# Calculated density of states near the Fermi level and Fermi velocity of crystals of two elements

Using SCAN as implemented in GPAW 26.7.0, the density of states near the Fermi level and Fermi velocity were calculated for 9 crystals of two elements. The results are shown below. The structures were not relaxed with the same method: that step was done earlier with PBE. The mean atomic mass is taken from the formula, not computed in the calculations.

```
crystal,structure,DOS within 0.2 eV of the Fermi level (states/eV per atom),mean atomic mass (u),mean Fermi velocity (×10⁵ m/s)
TiAl,WC type,0.86,37.4,3.69
LuMg,CsCl type,1.02,99.6,4.16
Cu2Ir,CdI2 type,0.66,106.4,4.41
TiGe2,I4/mmm,0.88,64.4,4.51
NbCu,R-3m,0.85,78.2,5.62
GeTe,WC type,0.41,100.1,7.68
GaSb,I-4m2,0.39,95.7,12.31
GaSb,Immm,0.39,95.7,12.69
AlIn,P4/mmm,0.41,70.9,15.19
```

On the whole, the Fermi velocity decreases as the density of states near the Fermi level increases. A case that runs against it is AlIn, whose density of states near the Fermi level of 0.41 states/eV per atom exceeds the 0.39 states/eV per atom of GaSb (I-4m2), while its Fermi velocity of 15.19 ×10⁵ m/s is higher than the value for GaSb (I-4m2), 12.31 ×10⁵ m/s.